Each of the 7 point defects in crystals that contain fluorine in the table was calculated with PBE+D3(BJ) in GPAW, and the table gives the resulting maximum gap near the Fermi level and maximum atomic spin moment.

| crystal | crystal structure | defect | max. gap near the Fermi level (eV) | max. spin moment of an atom (μB) |
|---|---|---|---|---|
| Mg3Cl5F | P3m1 | Cl interstitial, cell of 37 atoms | 3.6 | 0.251 |
| CuHClF | R3m | Co-doped, −1% biaxial strain in the (0001) plane, cell of 32 atoms | 0.7 | 1.806 |
| BiF5 | I4/m | Mo-doped, cell of 24 atoms | 1.2 | 0.149 |
| PbF4 | I4/mmm | F vacancy (1-fold site), cell of 24 atoms | 1.0 | 0.217 |
| SbOF | Pnma | S-doped, cell of 24 atoms | 2.7 | 0.303 |
| SbAsF6 | Pm | Ge-doped, cell of 32 atoms | 2.9 | 0.268 |
| TiSnF8 | Cmmm | Bi-doped, cell of 40 atoms | 2.0 | 0.213 |

Within this set, there is no evident tendency linking maximum atomic spin moment with maximum gap near the Fermi level. The maximum atomic spin moment ranges from 0.149 μB for Mo-doped BiF5 to 1.806 μB for Co-doped CuHClF.